Listed below are the extinction coefficient at 589 nm and reflectance at 589 nm of 8 crystals of two elements. The numbers come from calculations with LDA as the method and Elk 10.4.9 as the code. The geometries come from a prior relaxation with r2SCAN, a method other than the one used for the properties. The mean atomic mass is given for reference and is obtained from the formula alone.

| crystal | structure | mean atomic mass (u) | extinction coefficient at 589 nm | reflectance at 589 nm (%) |
|---|---|---|---|---|
| TaAg | CsCl type | 144 | 3.053 | 54.05 |
| W2Si | P-31m | 132 | 2.761 | 53.77 |
| Hf5Si3 | P6_3/mcm | 122 | 3.033 | 52.42 |
| InTe | I4/mcm | 121 | 1.979 | 49.63 |
| TiIr | CsCl type | 120 | 2.285 | 46.90 |
| MoGe2 | P6_222 | 80 | 3.489 | 58.58 |
| MoSi2 | P6_222 | 51 | 2.802 | 54.22 |
| Ti5Si3 | P6_3/mcm | 40 | 3.286 | 55.29 |

The highest reflectance at 589 nm in this set belongs to MoGe2 (58.58 %) and the lowest to TiIr (46.90 %). In most pairs of crystals, the one with the higher reflectance at 589 nm also has the higher extinction coefficient at 589 nm. The tendency does not hold for W2Si compared with Hf5Si3. With 53.77 % its reflectance at 589 nm is higher than the 52.42 % of Hf5Si3, while its extinction coefficient at 589 nm of 2.761 is lower than 3.033.